## Films that contain tin: band gap, ionisation energy and electron affinity

Each row is one of 6 films that contain tin. The columns give the band gap, ionisation energy and electron affinity. These are calculated values (HSE06, the unnamed code). The crystal structures were relaxed beforehand with another method, r2SCAN.

| crystal | crystal structure | film | band gap (eV) | ionisation energy (eV) | electron affinity (eV) |
|---|---|---|---|---|---|
| IrSnSe(100) | P2_1/c | 11.8 Å | 0.507 | 4.325 | 3.82 |
| SnPbSe2(11-20) | R-3m | 17.3 Å | 0.976 | 4.661 | 3.68 |
| Si2GeSn(11-20) | R3m | 10.3 Å, H-capped | 1.642 | 4.836 | 3.19 |
| BeSnSb2(110) | I-42d | 10.7 Å | 0.449 | 4.886 | 4.44 |
| Cu2SnTe3(100) | Imm2 | 4.3 Å | 1.019 | 5.081 | 4.06 |
| BeAg2SnSe4(100) | I-4 | 5.9 Å | 0.385 | 5.636 | 5.25 |

Si2GeSn(11-20) has the largest band gap in the table, with 1.642 eV. BeAg2SnSe4(100) has the smallest band gap, with 0.385 eV. Crystals with a larger band gap tend to have a smaller electron affinity. Not all crystals follow it. Cu2SnTe3(100) has a larger band gap than IrSnSe(100), 1.019 eV versus 0.507 eV. Its electron affinity, however, is larger: 4.06 eV versus 3.82 eV. Take the 3 crystals that contain selenium. On average, their band gap is 0.623 eV. The other crystals average 1.037 eV.